Crystals that contain tantalum: densities

For 19 crystals that contain tantalum the table gives densities. The numbers were calculated with r2SCAN, run in GPAW. The formula alone gives the mean atomic mass. It does not depend on the calculations. These results do not settle whether every crystal here can be made. Some of them are only known on paper.

| crystal | structure | density (g/cm³) | mean atomic mass (u) |
|---|---|---|---|
| TiTaMo4 | P2/m | 10.552 | 102 |
| TaAs | rock salt | 11.778 | 128 |
| TaNb2AsP2 | Cm | 8.483 | 84 |
| TaPbNO2 | P4/mmm | 10.830 | 87 |
| TaNbCo6 | Fm-3m | 11.093 | 78 |
| Hf2TiTaNbC5 | Imm2 | 10.659 | 74 |
| HfTaSi4 | C2/m | 8.369 | 79 |
| TiTa3C4 | Pm-3m | 12.162 | 80 |
| TaNbW2 | Pmmm | 15.825 | 160 |
| TaMoAs4 | Cm | 9.079 | 96 |
| TaNb3W4 | Cmmm | 14.704 | 149 |
| LaScTaNbO8 | I-4 | 6.495 | 49 |
| TaCrAlC | P-3m1 | 8.903 | 68 |
| TaSbO5 | P2/m | 6.740 | 55 |
| TiTaCN | R3m | 10.146 | 64 |
| HfTiTa2Si8 | Pm | 7.459 | 68 |
| TiTaNb2Ir8 | R3m | 16.870 | 163 |
| Ta2MoC3 | C2/m | 12.558 | 82 |
| TiTaRu2 | Heusler | 11.803 | 108 |

Sort by density and the mean atomic mass mostly climbs along, though a few crystals step out of line. Take TaNbCo6 and TaMoAs4: the density is higher for TaNbCo6 (11.093 g/cm³ against 9.079 g/cm³), but the mean atomic mass is lower (78 u against 96 u). Why is TaMoAs4 less dense than TaNbCo6 when its atoms are heavier? Density is mean atomic mass over volume per atom. The volume per atom of TaMoAs4 is 17.575 Å³, against 11.740 Å³ for TaNbCo6, and that more than cancels the extra mass.